The following table collects calculated values of the surface energy and mean nearest-neighbour distance for 11 films with (10-10) faces. Each value was obtained with PET-OMAD-S, as implemented in UPET 0.3.1.

| crystal | crystal structure | film | surface energy (J/m²) | mean nearest-neighbour distance (Å) |
|---|---|---|---|---|
| InCuO2(10-10) | R-3m | 3.9 Å | 1.301 | 1.86 |
| ZnO(10-10) | wurtzite | 5.6 Å | 0.917 | 1.87 |
| GaN(10-10) | wurtzite | 8.3 Å | 1.694 | 1.88 |
| CoS(10-10) | NiAs type | 8.6 Å | 0.577 | 2.21 |
| ZnS(10-10) | wurtzite | 9.8 Å | 0.463 | 2.26 |
| ZnSe(10-10) | wurtzite | 14.0 Å | 0.352 | 2.40 |
| Pd2Si(10-10) | P-62m | 16.7 Å | 1.693 | 2.43 |
| MgPb3S4(10-10) | R-3m | 3.5 Å | 0.494 | 2.56 |
| LiYSi(10-10) | P-62m | 12.0 Å | 1.382 | 2.73 |
| Al(10-10) | P6_3/mmc | 4.9 Å | 0.891 | 2.75 |
| AuSn(10-10) | NiAs type | 11.5 Å | 0.667 | 2.79 |

The mean nearest-neighbour distance ranges from 1.86 Å for InCuO2(10-10) to 2.79 Å for AuSn(10-10). There is no discernible relation between the mean nearest-neighbour distance and the surface energy in these data. The mean nearest-neighbour distance hardly separates ZnO(10-10) (1.87 Å) from GaN(10-10) (1.88 Å). The surface energy does, with 0.917 J/m² against 1.694 J/m².